## The volume per atom and density of elemental crystals from calculation

Each of the 12 elemental crystals in the table has been treated with revPBE+D4 in VASP, and the volume per atom and density given there are the results of these calculations.

| crystal | structure | volume per atom (Å³) | density (g/cm³) |
|---|---|---|---|
| Mg | P6_3/mmc | 23.06 | 1.8 |
| Be | fcc | 7.76 | 1.9 |
| Si | diamond | 19.58 | 2.4 |
| Ga | I4/mmm | 17.10 | 6.8 |
| Sb | Pm-3m | 28.49 | 7.1 |
| Fe | Fmmm | 11.07 | 8.4 |
| Pb | bcc | 30.29 | 11.4 |
| Rh | fcc | 13.42 | 12.7 |
| Hf | bcc | 22.29 | 13.3 |
| Au | Pm-3m | 19.93 | 16.4 |
| Re | P6_3/mmc | 14.62 | 21.1 |
| Ir | hcp | 14.09 | 22.7 |

Of the crystals listed, Ir has the highest density, at 22.7 g/cm³, and Mg the lowest, at 1.8 g/cm³. In this set, knowing the density of a crystal says little about its volume per atom. Expressed as a formula, density equals the mean atomic mass in u divided by the volume per atom in Å³, multiplied by 1.6605 to give g/cm³.